Shear modulus, lattice parameter a and elastic constant C11 for a set of crystals of space group Fm-3m that contain chlorine

Here we compare 8 crystals of space group Fm-3m that contain chlorine. For each one the table gives the shear modulus, lattice parameter a and elastic constant C11. The values come from PBEsol calculations in GPAW.

```
crystal     shear modulus (GPa)  a (Å)  C11 (GPa)
Cs2TeCl6                   6.38  10.41         18
Cs2PtCl6                   6.92  10.18         19
K2SnCl6                    7.78   9.92         23
Li8I7Cl                   13.51  11.67         38
Cs2NaLaCl6                 9.65  10.91         41
Cs2NaYCl6                 11.73  10.64         44
Cs2NaScCl6                12.92  10.41         45
K2InAgCl6                  9.28  10.25         57
```

At the top of the lattice parameter a scale stands Li8I7Cl, with 11.67 Å. At the bottom stands K2SnCl6, with 9.92 Å. The table shows a trend. The shear modulus is usually higher in crystals whose lattice parameter a is larger. K2SnCl6 has a lattice parameter a of 9.92 Å and a shear modulus of 7.78 GPa. Cs2TeCl6 has a larger lattice parameter a, 10.41 Å. Its shear modulus, 6.38 GPa, is nonetheless lower. This pair goes against the trend. Another exception comes from Cs2NaLaCl6 and Cs2NaScCl6. The lattice parameter a of Cs2NaLaCl6 is 10.91 Å, and that of Cs2NaScCl6 is 10.41 Å. So Cs2NaLaCl6 has the larger lattice parameter a. Still, its shear modulus of 9.65 GPa is lower than the 12.92 GPa of Cs2NaScCl6. The series Cs2NaScCl6 10.41 Å, Cs2NaYCl6 10.64 Å, Cs2NaLaCl6 10.91 Å changes one element down a group. The lattice parameter a grows at every step. Keep in mind that calculations of this kind cannot tell us whether every crystal here can be made. Some are only known on paper.